# Computed band gaps for a set of crystals of four elements

Listed below are the band gaps of 11 crystals of four elements, as obtained from calculations at the HSE06@PBE level with GPAW 26.7.0. Structural relaxation was carried out beforehand with a different method, r2SCAN+D3(BJ). Unlike the other columns, the mean atomic mass is not a result of the calculations but is obtained from the formula of each crystal.

| crystal | mean atomic mass (u) | band gap (eV) |
|---|---|---|
| GeSnSe2S2 (C2/m) | 68.9 | 0.823 |
| LiH3CO3 (Pna2_1) | 8.7 | 7.318 |
| ZrSn3Se4S4 (P-3m1) | 74.3 | 1.330 |
| WMoTeS3 (Cm) | 83.9 | 1.130 |
| Ga6In2Te3Se5 (P3m1) | 89.1 | 1.061 |
| Ga3InSe3S (P3m1) | 74.1 | 1.413 |
| GaBPN (P-6m2) | 31.4 | 1.325 |
| BiSb3Te5Se (Cm) | 129.1 | 0.425 |
| Ga3In3Te2Se4 (Cm) | 93.7 | 1.114 |
| GaB3AsN3 (Pmm2) | 27.4 | 1.766 |
| Ga4Te2SeS (Cm) | 80.6 | 1.057 |

An inverse relation between band gap and mean atomic mass is apparent. Crystals whose band gap is larger generally have a lower mean atomic mass, though not in every case. One departure from the trend concerns WMoTeS3 and GeSnSe2S2. With 1.130 eV against 0.823 eV, WMoTeS3 has the larger band gap, but its mean atomic mass (83.9 u) is higher than that of GeSnSe2S2 (68.9 u). Ga3InSe3S and GaBPN likewise do not follow the tendency. Ga3InSe3S shows the larger band gap, 1.413 eV compared with 1.325 eV for GaBPN, but its mean atomic mass, 74.1 u, is higher than the 31.4 u of GaBPN. With a band gap of 7.318 eV, LiH3CO3 stands at the top of the set. BiSb3Te5Se stands at the bottom, with 0.425 eV. Averaged over the 7 crystals that contain selenium, the band gap is 1.032 eV. The remaining crystals average 2.885 eV.